Here we look at 7 crystals of space group P4/m. The table shows their mean nearest-neighbour distance, formation energy and density. We calculated these values with PBE, using VASP. The average atomic mass is given for reference. It follows from the formula of each crystal.

```
crystal     mean nearest-neighbour distance (Å)  formation energy (eV/atom)  mean atomic mass (u)  density (g/cm³)
NbSbTe8                                   2.924                      -0.120                123.55            6.244
GaNi5Hg4                                  2.595                       0.085                116.55           12.765
MgHf11Si8                                 2.619                      -0.741                110.62           10.172
Hf4AlNi4Sn                                2.616                      -0.584                109.44           10.988
Sr2NbSnO6                                 2.142                      -2.510                 48.29            5.590
Mg4GaNi5                                  2.555                      -0.234                 46.04            5.529
Sr2TiSnO6                                 2.126                      -2.670                 43.78            5.586
```

- The density is highest for GaNi5Hg4. Its value is 12.765 g/cm³. The density is lowest for Mg4GaNi5. Its value is 5.529 g/cm³.
- There is a tendency in the table. Crystals with a higher density generally show a higher mean atomic mass. It holds for most crystals, but not necessarily for all.
- Be careful with this trend. For Hf4AlNi4Sn, the density is 10.988 g/cm³ and the mean atomic mass is 109.44 u. For NbSbTe8, the density is 6.244 g/cm³ and the mean atomic mass is 123.55 u. Here the higher density comes with a mean atomic mass that is lower.
- The atoms of NbSbTe8 are heavier than those of Hf4AlNi4Sn. Even so, NbSbTe8 is the less dense crystal. The reason is the room its atoms take up. The volume per atom is 32.9 Å³ for NbSbTe8 and 16.5 Å³ for Hf4AlNi4Sn. Density is mean atomic mass divided by volume per atom, so the larger volume decides it.
- The table contains 3 crystals that contain nickel. For these, the mean density comes to 9.761 g/cm³. For all others it comes to 6.898 g/cm³.